This section reports calculated values of the distance to the site's neighbours and change in volume per atom for 17 point defects in crystals that contain tellurium. All calculations were carried out in MACE 0.3.16 at the MACE-MPA-0 level.

```
crystal      crystal structure                                                               defect  mean distance to neighbours (Å)  change in volume (%)
TaAu3Te2S2                Cmm2  Br-doped, −0.8% biaxial strain in the (010) plane, cell of 32 atoms                           3.0032                  3.35
CdHgTeSe                  Pmm2                                                               25% Br                           3.0943                  2.11
Mg3Cd3Te5Se               P3m1                                                             16.7% In                           3.0933                  1.80
Ge4Te3Se                Pmc2_1                                                             6.25% Sb                           2.7276                  0.93
Ge4SnTe5                    Cm                                                               20% Bi                           3.1231                  0.91
Cu2HgSnTe4               I-42m                                           Sb-doped, cell of 32 atoms                           2.9402                  0.68
Cd5Te3Se2                  R3m                                           Bi-doped, cell of 30 atoms                           2.8636                  0.51
InCuTe2                  I-42d                                           Sn-doped, cell of 32 atoms                           2.9267                  0.43
Ga4SnSb2Te               I-42m                                           Bi-doped, cell of 32 atoms                           2.7702                  0.38
Zn3Cd2Te2S3                R3m                                                             16.7% In                           2.7214                  0.32
GeSnTeS                    R3m                                           Sb-doped, cell of 28 atoms                           2.6064                  0.04
Sr2CuTeO6                 I4/m                                                              3.33% N                           1.9589                 -0.06
ZnTe               zinc blende                                                              3.7% Al                           2.6765                 -0.27
Ga2TeSe2                I4_1md                                           Ge-doped, cell of 40 atoms                           2.4962                 -0.44
Cd2TeSe                    R3m                                            P-doped, cell of 28 atoms                           2.5353                 -0.94
Cd4Te2SeS                  R3m                                           As-doped, cell of 32 atoms                           2.6086                 -1.24
GeTe                       R3m                                                             6.25% Cr                           2.9520                 -1.53
```

The change in volume per atom and the distance to the site's neighbours show a broad tendency to go together. Crystals with a larger change in volume per atom mostly also have a larger distance to the site's neighbours. Against this tendency, Zn3Cd2Te2S3 with 16.7% In has a larger change in volume per atom than GeTe with 6.25% Cr (0.32 % and -1.53 %) but a smaller distance to the site's neighbours (2.7214 Å and 2.9520 Å). Of all crystals listed, Ge4SnTe5 with 20% Bi shows the largest distance to the site's neighbours (3.1231 Å). At the other end of the range stands Sr2CuTeO6 with 3.33% N, with 1.9589 Å.